Effective hole mass and minimum direct gap across a set of crystals of three elements

VASP was used with r2SCAN+D4 to calculate effective hole mass and minimum direct gap. The calculations cover 14 crystals of three elements. The table below gives the results. The calculations start from structures that had already been relaxed with r2SCAN+D3(BJ). The column for mean atomic mass does not come from the calculations. It is derived from the formula of each crystal.

| crystal | hole mass (mₑ) | minimum direct gap (eV) | mean atomic mass (u) |
|---|---|---|---|
| BiSbTe3 (P2/m) | 0.1 | 0.475 | 142.71 |
| AlB7As8 (Pmm2) | 0.4 | 0.735 | 43.88 |
| AlB7P8 (Pmm2) | 0.4 | 0.805 | 21.90 |
| In6Se5S (Cm) | 0.2 | 0.886 | 92.99 |
| BiTeBr (Pnma) | 1.6 | 1.487 | 138.83 |
| Ga6Se5S (Cm) | 0.3 | 1.530 | 70.44 |
| Ga4Se3S (Cm) | 0.4 | 1.589 | 68.48 |
| Al6Se5S (Cm) | 0.5 | 1.683 | 49.07 |
| In4SeS3 (P1) | 0.4 | 1.921 | 79.30 |
| BiSeBr (Pnma) | 0.9 | 1.991 | 122.62 |
| BiSBr (Pnma) | 0.9 | 2.372 | 106.98 |
| Al4Se3S (P3m1) | 0.5 | 2.714 | 47.11 |
| Bi2SeO5 (Aem2) | 1.9 | 3.295 | 72.12 |
| BiBrO (Pnma) | 1.1 | 3.304 | 101.63 |

Sorting by effective hole mass gives a rough picture of the minimum direct gap. Crystals with a larger effective hole mass mostly also have a larger minimum direct gap. The tendency does not hold for every pair. For BiTeBr, the effective hole mass is larger than for Al4Se3S (1.6 mₑ and 0.5 mₑ), but the minimum direct gap is smaller (1.487 eV and 2.714 eV).